## Crystals of four elements: minimum optical phonon frequency and minimum direct gap

For 8 crystals of four elements, the table reports the minimum optical phonon frequency and minimum direct gap, computed at the PBE level in VASP.

\begin{tabular}{lrrr}
\hline
crystal & structure & min. optical phonon at Γ (cm⁻¹) & minimum direct gap (eV) \\
\hline
Cs2TaNbO6 & Pmm2 & 56 & 2.677 \\
Al3GaAs2P2 & Pm & 88 & 1.500 \\
Mg2CdAsP & P3m1 & 106 & 0.590 \\
CaZn2TeS2 & Imm2 & 36 & 0.864 \\
AlInCdO4 & R3m & 70 & 1.066 \\
ZrSnPb2O6 & Cm & 34 & 2.304 \\
CdSnSeS & Pmm2 & 33 & 1.027 \\
AlGaCu2O4 & C2/m & 98 & 1.396 \\
\hline
\end{tabular}

The minimum direct gap ranges from 0.590 eV for Mg2CdAsP to 2.677 eV for Cs2TaNbO6. The minimum direct gap does not follow the minimum optical phonon frequency in any evident way within this set. Separating the 4 crystals that contain oxygen from the others gives mean values of the minimum direct gap of 1.861 eV and 0.995 eV, respectively.